**Defect formation energy, density of states near the Fermi level and maximum atomic spin moment across manganese vacancies**

Below you'll find 12 manganese vacancies with their defect formation energy, density of states near the Fermi level and maximum atomic spin moment. These are calculated values. The method was PBEsol, run in VASP.

```
crystal   crystal structure                                                defect  defect formation energy (eV)  DOS within 0.4 eV of the Fermi level (states/eV per atom)  max. spin moment of an atom (μB)
MnFe6Co                Amm2                          Mn vacancy, cell of 31 atoms                           2.1                                                       1.07                             2.312
MnGaCo2             Heusler                          Mn vacancy, cell of 31 atoms                           2.6                                                       0.93                             2.700
LaMnSi               P4/nmm                          Mn vacancy, cell of 23 atoms                           1.4                                                       0.93                             2.246
Mn3Ga                I4/mmm            Mn vacancy (site 1 of 2), cell of 31 atoms                           1.6                                                       0.90                             2.754
CaMnSi               P4/nmm                          Mn vacancy, cell of 23 atoms                           1.4                                                       0.75                             2.003
MnCoB2                I-4m2                          Mn vacancy, cell of 31 atoms                           2.7                                                       0.69                             1.536
Mn3Te2Se              P-3m1  Mn vacancy (next to 3 Se and 3 Te), cell of 23 atoms                          -0.9                                                       0.67                             3.997
MnSe2                  Pa-3                          Mn vacancy, cell of 23 atoms                           1.1                                                       0.67                             1.414
MnZn              CsCl type                          Mn vacancy, cell of 31 atoms                           0.5                                                       0.61                             2.967
MnAu              CsCl type                          Mn vacancy, cell of 31 atoms                           0.8                                                       0.60                             3.889
MnPd                 P4/mmm                          Mn vacancy, cell of 31 atoms                           1.3                                                       0.59                             3.748
MnGa                 P4/mmm                          Mn vacancy, cell of 31 atoms                           0.6                                                       0.55                             2.538
```

The defect formation energy ranges from -0.9 eV for the Mn vacancy in Mn3Te2Se to 2.7 eV for the Mn vacancy in MnCoB2. Crystals with a higher density of states near the Fermi level mostly have a higher defect formation energy as well. It is a tendency, not a strict rule.

The Mn vacancy in LaMnSi and the Mn vacancy in MnCoB2 go against this. The Mn vacancy in LaMnSi has the higher density of states near the Fermi level, 0.93 states/eV per atom against 0.69 states/eV per atom. Yet its defect formation energy is lower, 1.4 eV against 2.7 eV. The mean defect formation energy is 2.5 eV for the 3 crystals that contain cobalt. It is 0.9 eV for all others. Each defect is neutral. Its energy is for atoms exchanged with the pure elements.